Results for crystals of three elements: band gaps

Using SIESTA with PBEsol, we calculated the band gaps of 8 crystals of three elements. The table summarizes the values. All calculations used structures that had been relaxed beforehand with r2SCAN+D3(BJ). No calculation was needed for the mean atomic mass, since it follows from the formula.

| crystal | structure | band gap (eV) | mean atomic mass (u) |
|---|---|---|---|
| Ti4Te3Se5 | Pm | 0.000 | 80.76 |
| ZrTiSe4 | P2/m | 0.000 | 75.83 |
| Zr3Se2S4 | P-1 | 0.572 | 62.21 |
| Mo4Te3Se5 | Pm | 0.731 | 96.79 |
| Mo4SeS7 | Cm | 0.830 | 57.27 |
| W4Te3Se5 | Pm | 0.867 | 126.08 |
| W3MoS8 | R3m | 0.958 | 75.33 |
| HfSn2S6 | P-3m1 | 1.045 | 67.59 |

The band gap does not follow the mean atomic mass in any clear way across this set. The mean atomic mass of ZrTiSe4 (75.83 u) is close to that of W3MoS8 (75.33 u), but the band gap is clearly different, at 0.000 eV against 0.958 eV.